Table of outward shift of the neighbours and density of states near the Fermi level for niobium vacancies

Consider 8 niobium vacancies. For each of them, outward shift of the neighbours and density of states near the Fermi level were calculated with PBE, using VASP, and the results are collected in the table.

```
crystal	crystal structure	defect	mean outward shift of neighbours (Å)	DOS within 0.4 eV of the Fermi level (states/eV per atom)
NbN	Amm2	Nb vacancy, −0.75% biaxial strain in the (11-20) plane, cell of 31 atoms	0.11	0.234
TaNbN2	Cm	Nb vacancy (6-fold site), cell of 23 atoms	0.09	0.248
Ta2NbC3	Immm	Nb vacancy, cell of 29 atoms	0.04	0.277
ZrHf3Nb2N6	P3m1	Nb vacancy (site 1 of 2), cell of 35 atoms	0.02	0.280
Nb2GaC	P6_3/mmc	Nb vacancy, cell of 31 atoms	0.00	0.415
Ti3NbSi4	Pmmm	Nb vacancy, cell of 31 atoms	-0.07	0.648
TaNbCo6	P4/mmm	Nb vacancy, cell of 31 atoms	-0.10	1.053
NbCo2	cubic Laves	Nb vacancy, cell of 23 atoms	-0.05	1.502
```

- Next, set outward shift of the neighbours against density of states near the Fermi level. On the whole, the crystals with a larger outward shift of the neighbours are those with a lower density of states near the Fermi level.
- Against the tendency, the Nb vacancy in NbCo2 combines a larger outward shift of the neighbours than the Nb vacancy in Ti3NbSi4 (-0.05 Å against -0.07 Å) with a density of states near the Fermi level that is higher (1.502 states/eV per atom against 0.648 states/eV per atom).
- Of all entries, the Nb vacancy in NbN shows the largest outward shift of the neighbours (0.11 Å), while the Nb vacancy in TaNbCo6 shows the smallest (-0.10 Å).
- Averaged over the 3 crystals that contain nitrogen, the outward shift of the neighbours comes to 0.07 Å, compared with -0.04 Å for the rest.